# Films that contain oxygen: band gap, ionisation energy and electron affinity

Below are 9 films that contain oxygen. For each one the band gap, ionisation energy and electron affinity were calculated with BLYP, using SIESTA. The atomic positions and cells had already been relaxed with r2SCAN.

| crystal | crystal structure | film | band gap (eV) | ionisation energy (eV) | electron affinity (eV) |
|---|---|---|---|---|---|
| Ta2O5(010) | Cmmm | 13.0 Å | 0.90 | 5.1 | 4.23 |
| LaClO(100) | P4/nmm | 12.4 Å | 4.15 | 5.4 | 1.21 |
| NaNO2(010) | Imm2 | 13.5 Å | 1.92 | 5.9 | 3.97 |
| In2O3(010) | Pbcn | 8.3 Å | 0.38 | 6.0 | 5.62 |
| Au2O3(010) | Fdd2 | 6.4 Å | 0.19 | 6.3 | 6.15 |
| TaInO4(001) | P2/c | 10.3 Å | 2.68 | 6.4 | 3.72 |
| NaNbO3(11-20) | R3c | 8.2 Å | 2.85 | 6.8 | 3.93 |
| LuVO4(110) | I4_1/amd | 5.0 Å | 3.06 | 7.2 | 4.17 |
| TiO2(010) | Pbca | 9.2 Å | 2.57 | 7.6 | 5.02 |

Of all the crystals, LaClO(100) has the largest band gap. It is 4.15 eV. At the other end stands Au2O3(010), with 0.19 eV. The electron affinity and the band gap mostly move in opposite ways. A crystal with a larger electron affinity usually has a smaller band gap. LuVO4(110) has a larger electron affinity than TaInO4(001) (4.17 eV against 3.72 eV). Yet its band gap is larger: 3.06 eV against 2.68 eV. Ta2O5(010) and LuVO4(110) are almost alike in electron affinity, with 4.23 eV and 4.17 eV. In band gap they are clearly apart, with 0.90 eV and 3.06 eV.